For 11 crystals of space group P-3m1 that contain boron, the density and volume per atom were calculated with PBE, using the unnamed code, and are given below.

| crystal | density (g/cm³) | volume per atom (Å³) |
|---|---|---|
| Cs2B3 | 4.6 | 21.5 |
| Al3BSb2 | 4.9 | 19.1 |
| Ca2BF | 2.4 | 18.9 |
| B2As3 | 5.3 | 15.6 |
| Al2BSe | 3.9 | 15.3 |
| BSi2N | 2.3 | 14.3 |
| B3F2 | 1.9 | 12.5 |
| Re3B2 | 15.8 | 12.2 |
| TaMo2B3 | 9.8 | 11.4 |
| Si2B3 | 3.1 | 9.4 |
| Be2B3 | 2.1 | 8.1 |

The largest volume per atom in the table, 21.5 Å³, was found for Cs2B3. The smallest, 8.1 Å³, was found for Be2B3. In this set of crystals, the density gave no clear indication of the volume per atom. In these data, density equals the mean atomic mass in u over the volume per atom in Å³. Multiplying by 1.6605 gave the values in g/cm³.